Calculated density and mean nearest-neighbour distance across crystals of space group Amm2

Here we have 15 crystals of space group Amm2. Their density and mean nearest-neighbour distance were computed with SevenNet-l3i5, using SevenNet. The mean atomic mass simply comes from the formula and is not an output of the calculations.

| crystal | density (g/cm³) | mean nearest-neighbour distance (Å) | mean atomic mass (u) |
|---|---|---|---|
| Na4Mg2SeS3 | 2.0 | 2.6724 | 31.57 |
| BaB3C5 | 3.0 | 1.6455 | 25.54 |
| AlGa3P4 | 3.6 | 2.3767 | 45.01 |
| Fe4O3F5 | 4.3 | 1.9857 | 30.53 |
| Ga4SbP3 | 4.5 | 2.4158 | 61.70 |
| Zn4Se3O | 5.0 | 2.2588 | 64.30 |
| ZnCd2HgS4 | 5.2 | 2.4712 | 77.38 |
| Ba2CaZr3O9 | 5.3 | 2.2050 | 48.83 |
| BaSrZr2O6 | 5.5 | 2.2341 | 50.34 |
| K2TaNbO6 | 5.6 | 2.1100 | 44.80 |
| CsLaZr2O6 | 6.0 | 2.2199 | 55.03 |
| LaTaPb2O6 | 7.4 | 2.0900 | 83.03 |
| BaSn2PbO6 | 7.8 | 2.1948 | 67.79 |
| YBi3Se2O4 | 8.2 | 2.4930 | 93.78 |
| Ni3Pt2RuSi3 | 11.0 | 2.3494 | 83.51 |

At one end of the density range we find Ni3Pt2RuSi3 with 11.0 g/cm³, and at the other end Na4Mg2SeS3 with 2.0 g/cm³. There is a clear tendency in the table for a higher density to come with a higher mean atomic mass. Look at K2TaNbO6 and Ga4SbP3 to see that the rule is not strict: K2TaNbO6 has a higher density (5.6 g/cm³ against 4.5 g/cm³), but a lower mean atomic mass (44.80 u against 61.70 u). Ga4SbP3 has heavier atoms than K2TaNbO6, yet it is less dense. That is because its atoms take up more room: 22.762 Å³ per atom compared with 13.399 Å³.